**Net spin moments per atom across a set of crystals that contain ruthenium**

We calculated the net spin moments per atom of 11 crystals that contain ruthenium with PW91, running the calculations in GPAW 26.7.0. The table gathers the results. The structures used here were relaxed beforehand with PBEsol, another method. Unlike the other values, the mean atomic mass is simply worked out from the formula of each crystal.

| crystal | structure | net moment per atom (μB) | mean atomic mass (u) |
|---|---|---|---|
| NbMn2RuO6 | R3 | 0.900 | 40 |
| ZrRuN2 | P4/mmm | 0.114 | 55 |
| ZrRuPb2O6 | I4/m | 0.199 | 70 |
| ZrRuPb2O6 | P4/mmm | 0.148 | 70 |
| RuSnPb2O6 | I4/m | 0.199 | 73 |
| Co2Ni3PdRu2 | Pmm2 | 0.675 | 75 |
| Co3Ru2Mo | P3m1 | 0.503 | 79 |
| Ti3Ru5 | Im-3m | 0.184 | 81 |
| Co3Ru2W | P3m1 | 0.505 | 94 |
| Fe3RuW2 | Ama2 | 0.362 | 106 |
| CoIrRu | P3m1 | 0.422 | 117 |

The mean atomic mass and the net spin moment per atom do not follow each other in any clear way across these crystals.

We cannot tell from these calculations whether all of the crystals can be made. Some of them exist only on paper.